The volume per atom, Young's modulus, Poisson's ratio and Debye temperature of crystals that contain titanium

Below are 17 crystals that contain titanium with their volume per atom, Young's modulus, Poisson's ratio and Debye temperature. Every value comes from a MACE-MPA-0 calculation in MACE.

```
crystal      structure  volume per atom (Å³)  Young's modulus (GPa)  Poisson's ratio  elastic Debye temperature (K)
Ti3Co3Si2Pb      P-62m                  14.8                    120           0.3501                          336.4
Ti2TaNbO8         Pnc2                  11.3                    199           0.3394                          520.8
HfTiNbN3          I4mm                  10.9                    290           0.3206                          520.0
BaTiAl2O6          R-3                  14.0                    114           0.3174                          456.0
Ti4NiRu5        P4/mmm                  14.2                    242           0.3155                          444.2
TiCo3Ru3Mo       P-4m2                  13.1                    266           0.3050                          453.2
TiNiSi           P-62m                  13.2                    202           0.2964                          522.5
Mg4TiSnO8        F-43m                  11.3                    181           0.2916                          610.8
ZrTiNi4Si4        Cmmm                  13.4                    216           0.2890                          521.4
TiCo3Rh3Mo       P-4m2                  13.2                    299           0.2864                          481.4
TiTaAl4           Imma                  15.9                    188           0.2780                          467.6
Ti2GeSnO8         Cmm2                  10.9                    255           0.2759                          651.1
La3TiAl2O9        Cmmm                  11.5                    270           0.2705                          599.6
ZrHfTi4N6           Pm                  10.5                    349           0.2688                          661.3
Ba3Zr2TiO9      P4/mmm                  14.7                    226           0.2551                          526.1
Ti2NbCN2          Imm2                  10.1                    415           0.2482                          786.8
Hf2Ti2C3N         R-3m                  11.3                    448           0.2185                          654.9
```

TiTaAl4 has the largest volume per atom in the table, 15.9 Å³, and Ti2NbCN2 has the smallest, at 10.1 Å³. As a rule, though not without exceptions, a larger volume per atom goes with a lower Debye temperature in this table. Compare Ba3Zr2TiO9 with TiCo3Ru3Mo: a larger volume per atom for Ba3Zr2TiO9 (14.7 Å³ against 13.1 Å³) comes with a higher Debye temperature (526.1 K against 453.2 K). For the volume per atom, the mean is 10.7 Å³ over the 4 crystals that contain nitrogen and 13.2 Å³ over all others. With almost equal volumes per atom (14.8 Å³ and 14.7 Å³), Ti3Co3Si2Pb and Ba3Zr2TiO9 still differ clearly in Debye temperature, at 336.4 K and 526.1 K.